# Calculated electron affinity and ionisation energy of films with (100) faces

The table gives the electron affinity and ionisation energy calculated for 7 films with (100) faces. The calculations were performed with the unnamed code at the r2SCAN level. The structures used here were obtained from a preceding relaxation with PBE.

| crystal | crystal structure | film | electron affinity (eV) | ionisation energy (eV) |
|---|---|---|---|---|
| HfWO4(100) | Pmn2_1 | 4.6 Å | 2.507 | 2.6 |
| Sr4As2O(100) | I4/mmm | 12.2 Å | 2.651 | 2.7 |
| Li3PSe2S2(100) | P-42_1m | 12.3 Å | 3.962 | 6.2 |
| Sc2GeTe3Se(100) | Imm2 | 14.5 Å | 4.197 | 4.9 |
| CuAsS(100) | Pnma | 17.1 Å | 4.256 | 4.5 |
| TiWO5(100) | Pmn2_1 | 7.6 Å | 4.722 | 7.3 |
| SnO2(100) | P4_2/nmc | 10.8 Å | 6.210 | 7.0 |

Of all entries, SnO2(100) shows the largest electron affinity (6.210 eV) and HfWO4(100) the smallest (2.507 eV). On the whole, crystals with a larger electron affinity are found to have a higher ionisation energy. An exception is found for CuAsS(100) and Li3PSe2S2(100). The electron affinity of CuAsS(100) is larger (4.256 eV against 3.962 eV), yet its ionisation energy is lower (4.5 eV against 6.2 eV).